Crystals of space group R3: calculated net spin moments per atom

For 10 crystals of space group R3, the net spin moments per atom were calculated with PBEsol in GPAW. The values are collected in the following table. The mean atomic mass requires no calculation, since it is determined by the formula alone.

```
crystal,mean atomic mass (u),net moment per atom (μB)
CrFeCo6Si8,43,0.127
BaTiFe2O6,39,0.000
AlNiBi2O6,60,0.100
Cr2InCuSe6,76,0.436
NaFeAs2O6,32,0.500
Cr2AlCuSe6,67,0.460
Cr2GaCuSe6,71,0.436
Hf2FeNiO6,57,0.600
Mn2BiSbO6,54,0.800
ScMnFeBiO6,46,0.700
```

With 0.800 μB, the net spin moment per atom of Mn2BiSbO6 is the largest in the table. That of BaTiFe2O6, 0.000 μB, is the smallest. No clear trend connects the mean atomic mass with the net spin moment per atom among these crystals.

Calculations of this kind do not show whether all of these crystals can be made, and some of them exist only on paper.